The following 11 crystals that contain bromine were calculated with PBEsol in the unnamed plane-wave code, and the table gives their refractive index and Poisson's ratio.

```
crystal,structure,long-wavelength refractive index,Poisson's ratio
LaScBr4Cl2,Pm,2.062,0.231
Cs2SeBr6,Fm-3m,2.122,0.259
Th2BrN2Cl,P4mm,2.521,0.263
K4Br3Cl,Im-3m,1.702,0.278
K4IBr2Cl,I4/mmm,1.731,0.280
Ac4BrCl3O4,I4mm,2.065,0.294
CsRbPb2Br6,Pmn2_1,2.029,0.298
CsRb3Pb4Br12,Pm,2.032,0.302
Cs2Ag4IBrCl4,Pm,1.887,0.316
K2Li3TlI3Br3,Cm,1.979,0.327
MgSnPbBr6,P312,2.292,0.348
```

Within this set, the refractive index does not follow the Poisson's ratio in any evident way.